# Crystals of space group I-42d, shear modulus, elastic constant C11 and elastic constant C12

For 13 crystals of space group I-42d I calculated the shear modulus, elastic constant C11 and elastic constant C12 with PET-OMAD-S, using UPET 0.3.1. The results are in the table below.

| crystal | shear modulus (GPa) | C11 (GPa) | C12 (GPa) |
|---|---|---|---|
| NaPN2 | 87.14 | 300.5 | 37.2 |
| MgGeN2 | 76.63 | 238.2 | 95.0 |
| BSi2As | 74.16 | 182.3 | 64.5 |
| Be2TeSe | 43.33 | 108.9 | 46.4 |
| ZnBi2S4 | 20.46 | 97.4 | 32.9 |
| ZnSiSb2 | 30.30 | 79.0 | 37.8 |
| InAlSb2 | 23.38 | 67.1 | 36.7 |
| LiAlS2 | 21.50 | 66.0 | 29.2 |
| GeO2 | 20.02 | 59.4 | -5.2 |
| TlAgSe2 | 14.08 | 57.7 | 42.4 |
| AgInTe2 | 16.06 | 53.2 | 33.6 |
| MgHgTe2 | 8.20 | 42.6 | 34.7 |
| LiGaTe2 | 11.51 | 37.0 | 19.1 |

Of all entries, NaPN2 has the highest shear modulus, at 87.14 GPa, and MgHgTe2 has the lowest, at 8.20 GPa. As a rule, the higher the elastic constant C11, the higher the shear modulus, although the trend is not strict. One exception is ZnBi2S4: its elastic constant C11 is higher than that of InAlSb2 (97.4 GPa against 67.1 GPa), yet its shear modulus is lower (20.46 GPa against 23.38 GPa).